# Table of c-axis Drude plasma energy and basal-plane product of resistivity and mean free path for crystals of space group P4mm

For 11 crystals of space group P4mm we computed the c-axis Drude plasma energy and basal-plane product of resistivity and mean free path with PBEsol in VASP 6.6.1, and the results are collected in the table.

```
crystal     c-axis Drude plasma energy (eV)  basal-plane product of resistivity and mean free path (×10⁻¹⁶ Ω m²)
IrRuGePb                               4.58                                                                12.67
TiCoNiCu                               2.07                                                                17.82
MnFeCoPd                               4.02                                                                 8.54
TiAlNiCu                               4.05                                                                 6.89
TiTaV2Ge2                              2.99                                                                13.62
IrRuSiGe                               5.33                                                                10.37
Al3PtRhRu                              3.77                                                                16.87
NiCu2Ag                                5.98                                                                 8.29
Ni2Ir2SiGe                             3.75                                                                12.43
TiTaW2                                 5.95                                                                 5.17
TiCu2Mo                                3.31                                                                 9.52
```

If you compare two crystals from the table, the one with the higher c-axis Drude plasma energy usually has the smaller basal-plane product of resistivity and mean free path. An example that breaks the trend is IrRuGePb, which has a higher c-axis Drude plasma energy than TiCu2Mo (4.58 eV and 3.31 eV) but a basal-plane product of resistivity and mean free path that is larger (12.67 ×10⁻¹⁶ Ω m² and 9.52 ×10⁻¹⁶ Ω m²). The c-axis Drude plasma energy spans the range from 2.07 eV for TiCoNiCu to 5.98 eV for NiCu2Ag.